The table below contains 15 crystals that contain silver, together with their shear modulus, transverse speed of sound and volume per atom as calculated in UPET 0.3.1 with PET-OMat-S.

| crystal | structure | shear modulus (GPa) | transverse speed of sound (km/s) | volume per atom (Å³) |
|---|---|---|---|---|
| In3AgAs2Te2 | P-4m2 | 18 | 1.8 | 32.2 |
| Ni3Ag4Mo | R3m | 36 | 1.9 | 14.9 |
| TiAl2Ag | Heusler | 30 | 2.4 | 16.4 |
| In2AgAuPd2 | P-6m2 | 13 | 1.1 | 18.3 |
| TiAlCoAg | Pmmm | 46 | 2.6 | 14.8 |
| In2CuAgSe4 | Ama2 | 15 | 1.7 | 27.2 |
| Co2CuAg3Sn2 | P-4m2 | 24 | 1.6 | 16.2 |
| Ni3Ag4Rh | R3m | 47 | 2.2 | 14.7 |
| CdCuAgSiTe4 | I-4 | 17 | 1.7 | 30.5 |
| Al4Co2AgRu | I4/mmm | 81 | 3.4 | 13.2 |
| Co2Ag | CdI2 type | 57 | 2.5 | 13.3 |
| In6NiCu2Ag3Au3 | R3 | 15 | 1.2 | 20.0 |
| InAgSe2 | Amm2 | 11 | 1.4 | 29.3 |
| LiAl2AgTe4 | I-4 | 15 | 1.8 | 31.0 |
| Co2Cu2Ag | R3m | 51 | 2.4 | 12.7 |

On the whole, a higher shear modulus goes together with a smaller volume per atom in this table. The tendency does not hold for every pair. For In3AgAs2Te2, the shear modulus is higher than for In2AgAuPd2 (18 GPa and 13 GPa), but the volume per atom is larger (32.2 Å³ and 18.3 Å³).